## Crystals of space group Fd-3m: lattice parameter a and band gap

We run VASP 6.6.1 with TPSS on 9 crystals of space group Fd-3m and report their calculated lattice parameter a and band gap in the table.

```
crystal	a (Å)	band gap (eV)
SnO2	8.93	1.5
GeO2	7.96	3.1
SiO2	7.45	5.8
Nb	7.65	0.0
LiAl	6.31	0.0
Hf3N4	9.06	0.9
Zr3N4	9.16	0.7
CO2	6.35	4.0
AuPd	6.38	0.0
```

Across the table, the lattice parameter a gives no clear guide to the band gap. LiAl and CO2 have nearly the same lattice parameter a (6.31 Å and 6.35 Å) but clearly different values of the band gap (0.0 eV and 4.0 eV). Of all entries, Zr3N4 has the largest lattice parameter a, at 9.16 Å, and LiAl has the smallest, at 6.31 Å.